# Table: work function, band gap and surface energy, films that contain magnesium

Table of work function, band gap and surface energy, calculated with PBEsol in GPAW 26.7.0, covering 15 films that contain magnesium.

```
crystal          crystal structure    film  work function (eV)  band gap (eV)  surface energy (J/m²)
SrMg2(10-10)              P6_3/mmc  16.7 Å                2.85           0.00                   0.58
LuMg(11-20)                WC type   6.5 Å                3.23           0.00                   0.99
MgMnGe(001)                 P4/nmm  12.9 Å                3.58           0.00                   0.91
Mg3Sn(0001)               P6_3/mmc  12.9 Å                3.65           0.00                   0.56
Mg2AgPt(110)                P4/mmm   4.4 Å                3.76           0.00                   1.13
MgAl(10-10)                   R-3m   4.4 Å                3.92           0.00                   0.88
MgAl2(10-11)                 P-3m1   5.1 Å                4.00           0.00                   0.79
MgSc2Al(110)               Heusler   7.3 Å                4.01           0.00                   1.37
MgHg2(100)                  I4/mmm   9.5 Å                4.03           0.00                   0.66
Mg2Cu3Si(10-10)           P6_3/mmc  12.9 Å                4.04           0.00                   1.39
MgNi(110)                CsCl type  10.6 Å                4.09           0.00                   1.35
Mg2CdAu(110)               Heusler   7.1 Å                4.09           0.00                   0.79
MgNi2Sn(110)               Heusler   8.6 Å                4.16           0.00                   1.17
MgFeF4(010)                   Cmmm  10.2 Å                4.39           0.00                   0.62
MgCoF4(010)                   Cmmm   9.9 Å                5.17           0.00                   0.62
```

The highest surface energy in the table is that of Mg2Cu3Si(10-10) (1.39 J/m²), the lowest that of Mg3Sn(0001) (0.56 J/m²). Sorting by surface energy does not put the work function in any recognisable order.